# Crystals that contain tungsten: densities of states near the Fermi level

We take 9 crystals that contain tungsten and compare their densities of states near the Fermi level, calculated with LDA using Elk. The atoms sit where a prior PBE+D3(BJ) relaxation put them. The mean atomic mass is not a calculated result. It follows directly from the formula.

```
crystal           DOS within 0.2 eV of the Fermi level (states/eV per atom)  mean atomic mass (u)
WS2 (CdI2 type)                                                       0.366                    83
WAs2 (I4/mmm)                                                         0.636                   111
TaWSe2S2 (P-6m2)                                                      0.454                    98
TaWTeSe3 (P3m1)                                                       0.649                   122
WSi2 (I4/mmm)                                                         0.085                    80
ReWSeS3 (P3m1)                                                        0.408                    91
TaWS4 (P-6m2)                                                         0.391                    82
WO2 (rutile)                                                          0.285                    72
TaWSeS3 (P3m1)                                                        0.411                    90
```

Crystals with a higher density of states near the Fermi level tend to have a higher mean atomic mass as well, though not in every case. TaWS4 breaks this: its density of states near the Fermi level is higher than that of WS2, 0.391 states/eV per atom against 0.366 states/eV per atom, yet its mean atomic mass is lower, 82 u against 83 u. Looking at density of states near the Fermi level, the range runs from 0.085 states/eV per atom for WSi2 up to 0.649 states/eV per atom for TaWTeSe3.